Calculated minimum direct gap and formation energy of crystals of four elements

We calculate the minimum direct gap and formation energy of 11 crystals of four elements with PBEsol, using GPAW, and collect the values in the table below.

| crystal | structure | minimum direct gap (eV) | formation energy (eV/atom) |
|---|---|---|---|
| Ba2LaAsO6 | Fm-3m | 3.77 | -2.5927 |
| ScAlAsP | Cc | 1.38 | -0.6349 |
| InBSbP | R3m | 0.65 | 0.1117 |
| Rb2AlAuF6 | Fm-3m | 1.28 | -2.5673 |
| CdSn2PbS4 | C2/m | 0.62 | -0.4941 |
| Cs2NaGaCl6 | P4/mmm | 1.01 | -1.6263 |
| CaZr2SnO6 | P4/mmm | 2.69 | -2.8018 |
| MgZn4CdSe6 | C2 | 1.24 | -0.7338 |
| InAgGe2O6 | R-3 | 1.07 | -1.3531 |
| NaLiAl2Se4 | C222_1 | 2.53 | -0.9862 |
| GaAgTeSe | I2_12_12_1 | 0.22 | -0.3104 |

InBSbP has the highest formation energy in the table, at 0.1117 eV/atom, and CaZr2SnO6 the lowest, at -2.8018 eV/atom. Ranking the crystals by minimum direct gap and by formation energy gives broadly opposite orders, with a larger minimum direct gap usually meaning a lower formation energy. ScAlAsP departs from this tendency: its minimum direct gap is larger than that of Cs2NaGaCl6 (1.38 eV against 1.01 eV), yet its formation energy is higher (-0.6349 eV/atom against -1.6263 eV/atom).